Calculations with HSE06, run in the unnamed plane-wave code, provide the mean nearest-neighbour distance and maximum zone-centre phonon frequency without LO shift of the 7 elemental crystals in the table below.

```
crystal,structure,mean nearest-neighbour distance (Å),"max. phonon at Γ, no LO shift (cm⁻¹)"
C,diamond,1.535,1371.65
Sn,I4_1/amd,3.041,127.37
Te,P3_121,2.794,157.42
Ti,P6/mmm,2.695,250.94
Sn,diamond,2.839,194.85
Ti,hcp,2.869,176.33
Bi,R-3m,3.057,116.85
```

In most cases, a crystal with a larger mean nearest-neighbour distance shows a lower maximum zone-centre phonon frequency without LO shift. Sn (diamond) runs against this tendency: its mean nearest-neighbour distance is larger than that of Te (2.839 Å against 2.794 Å), yet its maximum zone-centre phonon frequency without LO shift is higher (194.85 cm⁻¹ against 157.42 cm⁻¹). The smallest mean nearest-neighbour distance belongs to C (1.535 Å), the largest mean nearest-neighbour distance to Bi (3.057 Å).